Computed volume per atom, minimum optical phonon frequency and shear modulus for a set of crystals that contain titanium

The table below lists the volume per atom, minimum optical phonon frequency and shear modulus of 11 crystals that contain titanium, all calculated with MACE-MPA-0 in MACE.

| crystal | structure | volume per atom (Å³) | min. optical phonon at Γ (cm⁻¹) | shear modulus (GPa) |
|---|---|---|---|---|
| Ti2NbSi6 | C222 | 14.27 | 164.22 | 128.0 |
| Hf2TiCN2 | I4mm | 11.27 | 118.48 | 176.1 |
| TiMoCN | P3m1 | 10.17 | 117.87 | 115.6 |
| TiTaAl9Mo | Fmm2 | 15.16 | 86.67 | 93.6 |
| ZrHf2TiN4 | P2/m | 11.38 | 85.38 | 135.9 |
| TiAlAg | P3m1 | 17.07 | 74.06 | 25.9 |
| Ti5Ir3 | P4/mmm | 15.12 | 62.21 | 72.0 |
| Ti5Ni4Pt4Ge3 | Pm | 14.62 | 48.94 | 37.5 |
| LuTiSeO6 | P312 | 12.01 | −149.32 | 60.4 |
| TiV2WO8 | P2/m | 11.12 | −166.22 | 72.9 |
| TiPbTeO2 | P4/mmm | 18.96 | −465.08 | 30.8 |

- In this set, no crystal exceeds Ti2NbSi6 in minimum optical phonon frequency (164.22 cm⁻¹), and none falls below TiPbTeO2 (−465.08 cm⁻¹).
- There is a general tendency for the minimum optical phonon frequency to be higher where the shear modulus is higher.
- The tendency breaks down for TiV2WO8 and TiAlAg: TiV2WO8 has the higher shear modulus of the two (72.9 GPa against 25.9 GPa), yet its minimum optical phonon frequency (−166.22 cm⁻¹) is lower than that of TiAlAg (74.06 cm⁻¹).
- For ZrHf2TiN4 and TiMoCN, the shear modulus values are 135.9 GPa and 115.6 GPa, respectively, so ZrHf2TiN4 has the higher shear modulus. Its minimum optical phonon frequency of 85.38 cm⁻¹ is nevertheless lower than the 117.87 cm⁻¹ of TiMoCN, which again goes against the tendency.
- For the 3 crystals that contain oxygen, the minimum optical phonon frequency averages −260.21 cm⁻¹. The other crystals in the table average 94.73 cm⁻¹.

Readers new to such tables should know that negative entries stand for imaginary frequencies. An imaginary frequency means the structure is not stable in the form given. A word of caution is in order. Such calculations do not establish that all of these crystals can be made, and some exist only on paper.